The table lists Fermi velocity, density of states near the Fermi level and volume per atom for 11 crystals of two elements. All values were calculated with LDA in CP2K 2026.2. Volumes from LDA tend to be slightly smaller than measured ones. So the densities come out slightly too high.

| crystal | mean Fermi velocity (×10⁵ m/s) | DOS within 0.2 eV of the Fermi level (states/eV per atom) | volume per atom (Å³) |
|---|---|---|---|
| FeN (zinc blende) | 3.8 | 0.634 | 8.9 |
| MnCo2 (CdI2 type) | 2.9 | 1.499 | 9.8 |
| Cu2O (antifluorite) | 1.2 | 1.318 | 10.6 |
| AlNi (Cmcm) | 6.2 | 0.405 | 11.7 |
| AlMo3 (Immm) | 3.9 | 0.719 | 14.8 |
| MoAs (NiAs type) | 5.4 | 0.499 | 15.5 |
| GaP (rock salt) | 8.9 | 0.518 | 16.2 |
| ZrSi (Cmcm) | 5.1 | 0.263 | 16.9 |
| NiSb (rock salt) | 8.9 | 0.625 | 17.1 |
| AlSb (rock salt) | 9.0 | 0.556 | 22.6 |
| YMg (CsCl type) | 3.1 | 1.244 | 25.9 |

For the Fermi velocity, Cu2O marks the low end of the table and AlSb the high end. On the whole, the density of states near the Fermi level drops as the Fermi velocity rises. One exception involves AlSb and ZrSi. Of the two, AlSb has the higher Fermi velocity, 9.0 ×10⁵ m/s to 5.1 ×10⁵ m/s. Its density of states near the Fermi level, at 0.556 states/eV per atom, is higher than the 0.263 states/eV per atom of ZrSi.